We calculated the effective hole mass, formation energy and minimum direct gap of 11 crystals that contain aluminium with PBEsol in GPAW and list the results below.

```
crystal,structure,hole mass (mₑ),formation energy (eV/atom),minimum direct gap (eV)
AlInHgTe4,I-4,0.19,-0.31,0.99
AlIn2AsP2,I-4m2,0.16,-0.31,0.87
Al3In3As4P2,Cm,0.16,-0.32,0.88
AlGa6As5P2,Cm,0.13,-0.34,0.89
Al3As2P,I-4m2,0.27,-0.47,1.71
Al4Cu4Se7S,Imm2,0.32,-0.62,0.71
AlAgS2,I-42d,0.69,-0.76,1.79
Li2AlInSe4,I-4,0.53,-0.95,2.16
ScAlInN3,P3m1,0.69,-0.98,2.21
Sc5Al3N8,P3m1,0.43,-1.63,1.87
YAlO3,R-3c,0.92,-3.39,5.06
```

The effective hole mass broadly decreases as the formation energy increases across the table. Compared with AlGa6As5P2, AlInHgTe4 has a higher formation energy (-0.31 eV/atom against -0.34 eV/atom) but a larger effective hole mass (0.19 mₑ against 0.13 mₑ), contrary to the trend. Another counterexample concerns AlAgS2 and Sc5Al3N8. Although AlAgS2 has the higher formation energy of the two (-0.76 eV/atom versus -1.63 eV/atom), its effective hole mass is larger (0.69 mₑ versus 0.43 mₑ). Calculations of this kind do not show whether all of these crystals can be made, and some of them exist only on paper.